Runs in GPAW with PBE gave the density of states near the Fermi level and defect formation energy of the 7 gold vacancies in crystals that contain gold listed in the table.

\begin{tabular}{lrrrr}
\hline
crystal & crystal structure & defect & DOS within 0.4 eV of the Fermi level (states/eV per atom) & defect formation energy (eV) \\
\hline
Au & bcc & Au vacancy, cell of 31 atoms & 0.29 & 0.3 \\
Au2Pd & I4/mmm & Au vacancy, cell of 26 atoms & 0.48 & 0.9 \\
TiAu & P4/nmm & Au vacancy, cell of 31 atoms & 0.67 & 1.8 \\
Cu3Au & Cu3Au type & Au vacancy, cell of 31 atoms & 0.31 & 1.3 \\
InAu2BiSb2 & R3m & Au vacancy (8-fold site), cell of 23 atoms & 0.45 & 0.5 \\
AlAu2 & I4/mmm & Au vacancy, cell of 26 atoms & 0.28 & 0.0 \\
AuSn & NiAs type & Au vacancy, cell of 31 atoms & 0.37 & 0.6 \\
\hline
\end{tabular}

The highest defect formation energy in the table was found for the Au vacancy in TiAu, at 1.8 eV. The lowest defect formation energy was that of the Au vacancy in AlAu2, at 0.0 eV. In most cases, a crystal with a higher density of states near the Fermi level also showed a higher defect formation energy. One case ran the other way: the Au vacancy in InAu2BiSb2, with the higher density of states near the Fermi level (0.45 states/eV per atom against 0.31 states/eV per atom for the Au vacancy in Cu3Au), had a defect formation energy of 0.5 eV, lower than the 1.3 eV of the Au vacancy in Cu3Au. The defects were neutral. Their energies were taken with atoms exchanged with the pure elements.